### Density and density of states near the Fermi level of crystals that contain silicon

Calculations with HISS in the unnamed plane-wave code were carried out for 9 crystals that contain silicon, and the resulting density and density of states near the Fermi level are tabulated below.

| crystal | density (g/cm³) | DOS within 0.2 eV of the Fermi level (states/eV per atom) |
|---|---|---|
| HfTiSi (P-62m) | 8.315 | 0.34 |
| ZrTiSi (P-62m) | 5.349 | 0.38 |
| TaNbSi (Fmmm) | 10.481 | 0.37 |
| HfMoSi (P-62m) | 10.291 | 0.54 |
| NbSi2 (Fddd) | 5.736 | 0.18 |
| RuSi (Pnma) | 8.214 | 0.36 |
| TaSi2 (Fddd) | 9.118 | 0.17 |
| BaSi2 (CdI2 type) | 4.228 | 0.17 |
| WSi2 (Fddd) | 10.128 | 0.14 |

Among the crystals listed, the density of states near the Fermi level is highest for HfMoSi at 0.54 states/eV per atom and lowest for WSi2 at 0.14 states/eV per atom. No clear relation between the density of states near the Fermi level and the density is seen in this table.